### Calculated electron affinity, ionisation energy and minimum direct gap for films with (11-20) faces that contain nitrogen

Calculations with PBE in VASP gave the electron affinity, ionisation energy and minimum direct gap of 14 films with (11-20) faces that contain nitrogen shown in the table. Crystal structures were relaxed with PBEsol before these calculations.

```json
[
  {"crystal": "CdSiN2(11-20)", "crystal structure": "R3m", "film": "9.4 Å", "electron affinity (eV)": 4.6, "ionisation energy (eV)": 4.985, "minimum direct gap (eV)": 0.432},
  {"crystal": "BaHfN2(11-20)", "crystal structure": "R3m", "film": "7.3 Å", "electron affinity (eV)": 2.4, "ionisation energy (eV)": 2.928, "minimum direct gap (eV)": 0.568},
  {"crystal": "MgGeN2(11-20)", "crystal structure": "R-3m", "film": "5.9 Å", "electron affinity (eV)": 3.7, "ionisation energy (eV)": 4.494, "minimum direct gap (eV)": 0.836},
  {"crystal": "InAlN2(11-20)", "crystal structure": "R3m", "film": "9.9 Å", "electron affinity (eV)": 4.2, "ionisation energy (eV)": 5.175, "minimum direct gap (eV)": 1.052},
  {"crystal": "ZnSiN2(11-20)", "crystal structure": "P3m1", "film": "6.1 Å", "electron affinity (eV)": 4.0, "ionisation energy (eV)": 5.351, "minimum direct gap (eV)": 1.321},
  {"crystal": "Ca2NCl(11-20)", "crystal structure": "R-3m", "film": "10.9 Å", "electron affinity (eV)": 1.7, "ionisation energy (eV)": 2.951, "minimum direct gap (eV)": 1.330},
  {"crystal": "Ca2IN(11-20)", "crystal structure": "R-3m", "film": "3.8 Å", "electron affinity (eV)": 2.0, "ionisation energy (eV)": 3.331, "minimum direct gap (eV)": 1.374},
  {"crystal": "Al2PN(11-20)", "crystal structure": "R3m", "film": "6.9 Å", "electron affinity (eV)": 3.9, "ionisation energy (eV)": 5.255, "minimum direct gap (eV)": 1.390},
  {"crystal": "Al3InN4(11-20)", "crystal structure": "P3m1", "film": "8.0 Å", "electron affinity (eV)": 3.9, "ionisation energy (eV)": 5.307, "minimum direct gap (eV)": 1.418},
  {"crystal": "ScAl2InN4(11-20)", "crystal structure": "P3m1", "film": "8.3 Å", "electron affinity (eV)": 3.3, "ionisation energy (eV)": 4.750, "minimum direct gap (eV)": 1.438},
  {"crystal": "AlBN2(11-20)", "crystal structure": "P3m1", "film": "12.8 Å", "electron affinity (eV)": 2.6, "ionisation energy (eV)": 4.444, "minimum direct gap (eV)": 1.910},
  {"crystal": "ScAlN2(11-20)", "crystal structure": "P3m1", "film": "10.0 Å", "electron affinity (eV)": 2.1, "ionisation energy (eV)": 4.259, "minimum direct gap (eV)": 2.243},
  {"crystal": "Sc2Al5Ga3N10(11-20)", "crystal structure": "–", "film": "8 Å, Sc at the surface", "electron affinity (eV)": 2.1, "ionisation energy (eV)": 4.332, "minimum direct gap (eV)": 2.285},
  {"crystal": "BN(11-20)", "crystal structure": "wurtzite", "film": "8.9 Å", "electron affinity (eV)": 2.8, "ionisation energy (eV)": 6.622, "minimum direct gap (eV)": 4.264}
]
```

The data show a general tendency for ionisation energy to increase as electron affinity increases. One exception: electron affinity is 4.6 eV for CdSiN2(11-20) and 2.8 eV for BN(11-20), while ionisation energy is 4.985 eV for CdSiN2(11-20) and 6.622 eV for BN(11-20), so the ionisation energy of CdSiN2(11-20) is lower despite its larger electron affinity. Electron affinity ranges from 1.7 eV for Ca2NCl(11-20) to 4.6 eV for CdSiN2(11-20). The 3 crystals that contain indium have a mean electron affinity of 3.8 eV. For the others, the mean is 2.9 eV.